## Calculated maximum zone-centre phonon frequency without LO shift and band gap of crystals that contain oxygen

The following table gives calculated values for 10 crystals that contain oxygen. The maximum zone-centre phonon frequency without LO shift and band gap were computed with PBE, and all runs were performed with VASP 6.6.1. It is generally the case that PBE gives band gaps smaller than those measured.

```
crystal       structure  max. phonon at Γ, no LO shift (cm⁻¹)  band gap (eV)
LiAgO      half-Heusler                                235.43          0.000
Sr3SnO            Pm-3m                                235.87          0.000
Hg2O              Pn-3m                                290.30          0.000
CeO2           I4_1/amd                                457.48          1.676
WGeO5              I4mm                               1022.13          1.829
BaMgTi2O6          Amm2                                791.43          2.821
Li2TiWO6             R3                                882.70          2.925
GdTaO4             P2/c                                787.90          3.340
SrZrO3              R3m                                543.79          3.455
HfSnO4            F-43m                                940.29          3.672
```

On the whole, maximum zone-centre phonon frequency without LO shift and band gap move in the same direction across the table, although individual crystals depart from this. The comparison of WGeO5 with SrZrO3 runs against this tendency. Although the maximum zone-centre phonon frequency without LO shift of WGeO5 is higher, at 1022.13 cm⁻¹ compared with 543.79 cm⁻¹, its band gap of 1.829 eV is smaller than the 3.455 eV of SrZrO3.